For 8 point defects in crystals that contain mercury, the gap between filled and empty levels, outward shift of the neighbours and maximum shift of a host atom were calculated with r2SCAN using VASP 6.6.1. The results are tabulated below.

```
crystal     crystal structure                                              defect  gap between filled and empty levels (eV)  mean outward shift of neighbours (Å)  max. shift of a host atom (Å)
Be2Hg5Te7                 R3m          Te vacancy (site 1 of 7), cell of 41 atoms                                       0.2                                   0.0                            3.7
MgHgTeSe                  R3m                 Mg-on-Te antisite, cell of 28 atoms                                       0.0                                  -0.2                            1.7
Hg3Te2S                  P3m1                  Hg-on-S antisite, cell of 24 atoms                                       0.1                                   0.3                            0.6
CdHg2Se3                 P3m1  Hg-on-Se antisite (next to 4 Hg), cell of 24 atoms                                       0.1                                   0.2                            0.6
ZnHgSe2                   R3m                 Hg-on-Zn antisite, cell of 28 atoms                                       0.1                                   0.2                            0.2
CdHg2Te2Se               P3m1                 Te-on-Se antisite, cell of 24 atoms                                       0.0                                   0.1                            0.1
KHgAs                P6_3/mmc                         K vacancy, cell of 23 atoms                                       0.0                                   0.0                            0.1
CdHgSeS                   R3m                  S-on-Se antisite, cell of 28 atoms                                       0.2                                  -0.1                            0.1
```

The largest outward shift of the neighbours in the table belonged to the Hg-on-S antisite in Hg3Te2S (0.3 Å), the smallest to the Mg-on-Te antisite in MgHgTeSe (-0.2 Å). The outward shift of the neighbours and the gap between filled and empty levels showed no evident connection across these crystals.